## Computed minimum direct gap and effective electron mass across a set of crystals that contain germanium

Listed here are 6 crystals that contain germanium together with their minimum direct gap and effective electron mass, which were obtained from r2SCAN calculations in VASP 6.6.1. No calculation is involved in the mean atomic mass, which follows from the composition given by the formula.

\begin{tabular}{lrrr}
\hline
crystal & mean atomic mass (u) & minimum direct gap (eV) & electron mass (mₑ) \\
\hline
Si7GeC8 (F-43m) & 22.83 & 1.791 & 0.31 \\
Si3Ge2SnN8 (Pm) & 32.88 & 3.060 & 0.36 \\
ZrTiGe2O6 (P4mm) & 38.03 & 2.816 & 0.43 \\
Ge2SnO6 (C222) & 40.00 & 3.233 & 0.40 \\
ZrGe2SnO6 (Fm-3m) & 45.12 & 1.920 & 0.32 \\
Tl6SiGeF14 (Cmmm) & 72.41 & 3.919 & 0.49 \\
\hline
\end{tabular}

Crystals with a larger effective electron mass tend to have a larger minimum direct gap as well. An exception is ZrTiGe2O6: its effective electron mass (0.43 mₑ) is larger than that of Si3Ge2SnN8 (0.36 mₑ), yet its minimum direct gap, 2.816 eV, is smaller than that of Si3Ge2SnN8 (3.060 eV). Of all entries, Si7GeC8 has the smallest effective electron mass at 0.31 mₑ, whereas Tl6SiGeF14 reaches 0.49 mₑ, the largest effective electron mass listed.